### Table of crystals that contain arsenic with formation energy and mean nearest-neighbour distance

What follows is a table of 10 crystals that contain arsenic. The formation energy and mean nearest-neighbour distance in it were calculated at the LDA level with CP2K.

```json
[
  {"crystal": "AlB3As2N2", "structure": "Pmm2", "formation energy (eV/atom)": -0.1317, "mean nearest-neighbour distance (Å)": 1.615},
  {"crystal": "NiAs2O6", "structure": "P-31m", "formation energy (eV/atom)": -1.2512, "mean nearest-neighbour distance (Å)": 1.862},
  {"crystal": "AlGaIn2AsN3", "structure": "Pm", "formation energy (eV/atom)": -0.4675, "mean nearest-neighbour distance (Å)": 2.027},
  {"crystal": "Ga3Sb3As2N4", "structure": "P3m1", "formation energy (eV/atom)": 0.2227, "mean nearest-neighbour distance (Å)": 2.177},
  {"crystal": "Al2In2BAs5", "structure": "Cm", "formation energy (eV/atom)": -0.1717, "mean nearest-neighbour distance (Å)": 2.326},
  {"crystal": "AlGa2As2P", "structure": "P3m1", "formation energy (eV/atom)": -0.4196, "mean nearest-neighbour distance (Å)": 2.390},
  {"crystal": "Al6As5P", "structure": "Cm", "formation energy (eV/atom)": -0.5211, "mean nearest-neighbour distance (Å)": 2.402},
  {"crystal": "AlGa7Sb4As4", "structure": "P3m1", "formation energy (eV/atom)": -0.2010, "mean nearest-neighbour distance (Å)": 2.490},
  {"crystal": "In3AsP2", "structure": "Cm", "formation energy (eV/atom)": -0.2061, "mean nearest-neighbour distance (Å)": 2.542},
  {"crystal": "In5SbAs4", "structure": "R3m", "formation energy (eV/atom)": -0.1754, "mean nearest-neighbour distance (Å)": 2.632}
]
```

In this set, In5SbAs4 has the largest mean nearest-neighbour distance, 2.632 Å, and AlB3As2N2 the smallest, 1.615 Å. In this table I can't see any clear relation between formation energy and mean nearest-neighbour distance.

Bear in mind that some of these crystals exist only on paper, and calculations of this kind cannot tell whether all of them can be made.